Each row is one of 7 crystals of space group P6_3/mmc, and the columns give the mean nearest-neighbour distance, formation energy and density. The numbers are calculated, using PBEsol as implemented in GPAW 26.7.0.

```
crystal,mean nearest-neighbour distance (Å),formation energy (eV/atom),density (g/cm³)
Au2Ge,2.739,0.069,14.5
MgIn2Pb,3.078,0.066,6.9
Ga3Hg,2.971,0.036,8.7
Na2SnPb,3.149,-0.125,5.1
Ni3Sn,2.532,-0.232,9.9
Ta3AlC2,2.292,-0.636,12.6
TaPbS2,2.570,-0.957,8.9
```

The mean nearest-neighbour distance spans from 2.292 Å for Ta3AlC2 up to 3.149 Å for Na2SnPb. As a rough pattern, crystals with a higher density tend to have a smaller mean nearest-neighbour distance, though not every pair follows it. Not every pair fits. For Au2Ge the density is 14.5 g/cm³ and for Ni3Sn it is 9.9 g/cm³, so Au2Ge is ahead there. Its mean nearest-neighbour distance, however, is larger: 2.739 Å for Au2Ge, 2.532 Å for Ni3Sn.